I ran PBE+U calculations in VASP 6.6.1 on 8 crystals of space group Im-3m, and the table below collects their net spin moment per atom and formation energy. The column for mean atomic mass is derived from each formula, not computed.

| crystal | net moment per atom (μB) | formation energy (eV/atom) | mean atomic mass (u) |
|---|---|---|---|
| Ba4V3AgO12 | 0.000 | −2.60 | 50 |
| K4MgNi3F12 | 0.100 | −2.90 | 29 |
| V3SbF12 | 0.375 | −3.02 | 31 |
| Gd6Ga4Pt13 | 1.869 | −1.04 | 163 |
| Eu3Ni6Au2 | 1.894 | −0.17 | 109 |
| Eu3Pd6Ge2 | 1.963 | −0.66 | 113 |
| Eu3Zn6Ge2 | 1.977 | −0.26 | 90 |
| Eu3Ni6Si2 | 1.979 | −0.32 | 79 |

I see a tendency for a larger net spin moment per atom to go with a higher formation energy. It is not without exceptions. I note an exception in V3SbF12 and Ba4V3AgO12. The net spin moment per atom is 0.375 μB for V3SbF12 and 0.000 μB for Ba4V3AgO12, and the formation energy is −3.02 eV/atom and −2.60 eV/atom, so the formation energy of V3SbF12 is lower. Mean net spin moment per atom: 1.953 μB for the 4 crystals that contain europium, 0.586 μB for all others. I find the largest net spin moment per atom for Eu3Ni6Si2 (1.979 μB) and the smallest for Ba4V3AgO12 (0.000 μB).